Listed: minimum optical phonon frequency, volume per atom and Young's modulus of 11 crystals of space group R3m, computed with PET-OMat-S+D3(BJ) in UPET 0.3.1.

| crystal | min. optical phonon at Γ (cm⁻¹) | volume per atom (Å³) | Young's modulus (GPa) |
|---|---|---|---|
| BiSb3Te3S3 | 13.12 | 28.2 | 36.4 |
| ScSb3Te3Se3 | 22.41 | 28.2 | 54.9 |
| InAlSb2 | 28.50 | 32.0 | 52.2 |
| Zn7Se2S5 | 32.84 | 20.3 | 83.8 |
| Al6GaSbAs6 | 35.88 | 23.6 | 94.9 |
| Bi2TeSeS | 39.76 | 29.0 | 46.6 |
| Y2ScGaN4 | 75.26 | 12.3 | 195.4 |
| Zn3BeSeS3 | 82.04 | 18.7 | 96.6 |
| Ti2BrN2Cl | 91.55 | 15.3 | 45.0 |
| Y2ScInN4 | 92.20 | 13.1 | 258.9 |
| Y2ScAlN4 | 117.17 | 12.0 | 281.0 |

The highest Young's modulus is found for Y2ScAlN4 (281.0 GPa), the lowest for BiSb3Te3S3 (36.4 GPa). Where the Young's modulus is higher, the volume per atom is usually smaller. The trend is not followed by ScSb3Te3Se3 and Ti2BrN2Cl. The Young's modulus of ScSb3Te3Se3 is higher (54.9 GPa, against 45.0 GPa for Ti2BrN2Cl), while the volume per atom of ScSb3Te3Se3, at 28.2 Å³, is larger than the 15.3 Å³ of Ti2BrN2Cl. Another exception is given by InAlSb2 and BiSb3Te3S3. The Young's modulus of InAlSb2 is higher, at 52.2 GPa against 36.4 GPa, but its volume per atom of 32.0 Å³ is larger than that of BiSb3Te3S3, which is 28.2 Å³. The mean Young's modulus is 245.1 GPa for the 3 crystals that contain yttrium and 63.8 GPa for all others. No monotonic trend in Young's modulus is found down the group: Y2ScAlN4 281.0 GPa, Y2ScGaN4 195.4 GPa, Y2ScInN4 258.9 GPa.